## Calculated Young's modulus, transverse speed of sound and minimum direct gap of crystals that contain hafnium

We calculated the Young's modulus, transverse speed of sound and minimum direct gap of 10 crystals that contain hafnium with PBEsol. The calculations used VASP 6.6.1. The table gives the results.

```json
[
  {"crystal": "Y2Hf2O7 (C2/m)", "Young's modulus (GPa)": 83.6, "transverse speed of sound (km/s)": 2.22, "minimum direct gap (eV)": 4.482},
  {"crystal": "ZrHfGe2O8 (P2)", "Young's modulus (GPa)": 145.3, "transverse speed of sound (km/s)": 2.94, "minimum direct gap (eV)": 3.135},
  {"crystal": "Hf2NiPtGe2 (R3m)", "Young's modulus (GPa)": 191.3, "transverse speed of sound (km/s)": 2.50, "minimum direct gap (eV)": 1.275},
  {"crystal": "HfNiSn (half-Heusler)", "Young's modulus (GPa)": 210.6, "transverse speed of sound (km/s)": 2.80, "minimum direct gap (eV)": 1.078},
  {"crystal": "RbHf2AlO6 (P4/mmm)", "Young's modulus (GPa)": 219.1, "transverse speed of sound (km/s)": 3.60, "minimum direct gap (eV)": 2.517},
  {"crystal": "HfWO5 (Pmma)", "Young's modulus (GPa)": 224.3, "transverse speed of sound (km/s)": 3.18, "minimum direct gap (eV)": 0.168},
  {"crystal": "ZrHf2SnO8 (P1)", "Young's modulus (GPa)": 230.1, "transverse speed of sound (km/s)": 3.24, "minimum direct gap (eV)": 3.402},
  {"crystal": "Hf3SnO8 (Immm)", "Young's modulus (GPa)": 262.3, "transverse speed of sound (km/s)": 3.39, "minimum direct gap (eV)": 2.657},
  {"crystal": "Hf2GeSnO8 (Cmmm)", "Young's modulus (GPa)": 273.7, "transverse speed of sound (km/s)": 3.62, "minimum direct gap (eV)": 1.935},
  {"crystal": "Hf3SiO8 (Immm)", "Young's modulus (GPa)": 281.2, "transverse speed of sound (km/s)": 3.55, "minimum direct gap (eV)": 2.683}
]
```

The minimum direct gap ranges from 0.168 eV for HfWO5 to 4.482 eV for Y2Hf2O7. In this table, Young's modulus and minimum direct gap show no clear relation.